Below you will find distance to the site's neighbours and substitution energy of 8 antimony-doped crystals that contain sulfur. The numbers come from SevenNet-0+D3(BJ) calculations run in SevenNet.

\begin{tabular}{lrrrr}
\hline
crystal & crystal structure & defect & mean distance to neighbours (Å) & substitution energy (eV) \\
\hline
Ga4TeSeS2 & P3m1 & Sb-doped, cell of 32 atoms & 2.6156 & 0.765 \\
Sn2SeS3 & P3m1 & Sb-doped, cell of 36 atoms & 2.6002 & 0.808 \\
In4TeSe2S & P3m1 & Sb-doped, cell of 32 atoms & 2.7932 & 0.986 \\
WMoSe2S2 & P3m1 & Sb-doped, cell of 24 atoms & 2.7086 & 1.019 \\
W3MoSe3S5 & P3m1 & Sb-doped, cell of 36 atoms & 2.6938 & 1.193 \\
WMoTeS3 & P3m1 & Sb-doped, cell of 36 atoms & 2.7968 & 2.226 \\
ZrHf2Se3S3 & P3m1 & Sb-doped, cell of 36 atoms & 2.9007 & 2.844 \\
ZrHfS4 & P-3m1 & Sb-doped, cell of 24 atoms & 2.5984 & 3.838 \\
\hline
\end{tabular}

We could not find any clear link between substitution energy and distance to the site's neighbours in these results.